Point defects in crystals that contain indium: gap between filled and empty levels and maximum atomic spin moment

In this exercise we look at 15 point defects in crystals that contain indium. For each one, the gap between filled and empty levels and maximum atomic spin moment were calculated with r2SCAN, using VASP 6.6.1.

```
crystal	crystal structure	defect	gap between filled and empty levels (eV)	max. spin moment of an atom (μB)
In2CdSe4	P-42m	Cd vacancy, cell of 27 atoms	0.80	0.299
Li2In2SeS3	C2	8.33% P	0.76	0.359
In2Se3	P6_1	Se-on-In antisite (4-fold site), cell of 30 atoms	0.65	0.297
Al2GaInN4	Cm	C-doped, cell of 32 atoms	0.29	0.283
La2ScInO6	P2_1/c	Pb-doped, cell of 40 atoms	0.24	0.267
Ga3InSe4	–	Hg-doped, sheet, cell of 32 atoms	0.20	0.088
In2Ge2O7	Fd-3m	B-doped, cell of 44 atoms	0.08	0.386
AlIn5N6	P3m1	In vacancy (site 4 of 5), cell of 35 atoms	0.04	0.582
InGaZnO4	R3m	Ga vacancy, cell of 27 atoms	0.00	0.371
InAg2BiS4	Pmn2_1	Sn-doped, cell of 32 atoms	0.00	0.149
InN	wurtzite	Ag-doped, cell of 36 atoms	0.00	0.388
GaIn2SbAs2	P3m1	Sb vacancy (next to 3 Ga and 1 In), cell of 35 atoms	0.00	0.125
AlGa2In3P6	P3m1	P vacancy (site 5 of 6), cell of 35 atoms	0.00	0.122
MgIn4CdS8	F-43m	12.5% Zn	0.00	0.092
Al5In3N8	Pm	Ti-doped, cell of 32 atoms	0.00	0.759
```

If we pick out the 4 crystals that contain selenium, their mean gap between filled and empty levels is 0.60 eV, compared with 0.06 eV for the remaining ones. In this set of crystals, knowing the gap between filled and empty levels tells us little about the maximum atomic spin moment.